### Selected crystals that contain zirconium: calculated maximum zone-centre phonon frequency without LO shift, effective hole mass and mean nearest-neighbour distance

The 7 crystals that contain zirconium below are listed with their maximum zone-centre phonon frequency without LO shift, effective hole mass and mean nearest-neighbour distance, computed by r2SCAN in VASP 6.6.1.

| crystal | structure | max. phonon at Γ, no LO shift (cm⁻¹) | hole mass (mₑ) | mean nearest-neighbour distance (Å) |
|---|---|---|---|---|
| ZrGeO4 | Cmmm | 816.0 | 1.703 | 1.9412 |
| Sr2ZrO4 | I4/mmm | 596.5 | 1.516 | 2.1722 |
| ZrSO | half-Heusler | 376.3 | 0.547 | 2.4931 |
| MgZrInIr | F-43m | 293.2 | 0.544 | 2.8567 |
| MgZrTlIr | F-43m | 278.2 | 0.475 | 2.8751 |
| ZrCdCu2Se4 | I-42m | 266.6 | 1.233 | 2.4787 |
| ZrFe2Sn | Heusler | 250.1 | 0.360 | 2.6843 |

A larger mean nearest-neighbour distance mostly goes with a smaller effective hole mass in these crystals. A deviation: MgZrInIr has mean nearest-neighbour distance 2.8567 Å and effective hole mass 0.544 mₑ, while ZrFe2Sn has mean nearest-neighbour distance 2.6843 Å and effective hole mass 0.360 mₑ. Although the mean nearest-neighbour distance of MgZrInIr is larger, its effective hole mass is larger. Pair with matching mean nearest-neighbour distance but differing effective hole mass: ZrSO (2.4931 Å, 0.547 mₑ) and ZrCdCu2Se4 (2.4787 Å, 1.233 mₑ).